For each of 6 crystals with the Heusler structure that contain cobalt, the maximum atomic spin moment, lattice parameter a, density of states near the Fermi level and density given in the table were obtained from HSE06 calculations carried out with the unnamed plane-wave code.

```
crystal,max. spin moment of an atom (μB),a (Å),DOS within 0.2 eV of the Fermi level (states/eV per atom),density (g/cm³)
Al2CoNi,1.461,5.75,0.176,5.98
CrCo2Ge,2.395,5.69,0.335,8.75
FeCo2Pb,3.361,6.13,0.370,10.97
AlFeCo2,3.170,5.69,0.393,7.26
MnCo2Ge,3.632,5.72,0.440,8.70
GaFeCo2,3.217,5.76,0.720,8.44
```

Of all entries, MnCo2Ge has the largest maximum atomic spin moment and Al2CoNi the smallest maximum atomic spin moment, at 3.632 μB and 1.461 μB respectively. On the whole, a higher density of states near the Fermi level is accompanied by a larger maximum atomic spin moment. One departure from the trend concerns AlFeCo2 and FeCo2Pb. With 0.393 states/eV per atom against 0.370 states/eV per atom, AlFeCo2 has the higher density of states near the Fermi level, but its maximum atomic spin moment (3.170 μB) is smaller than that of FeCo2Pb (3.361 μB). Taking separately the 3 crystals that contain iron, one finds a mean maximum atomic spin moment of 3.249 μB for them and of 2.496 μB for the rest.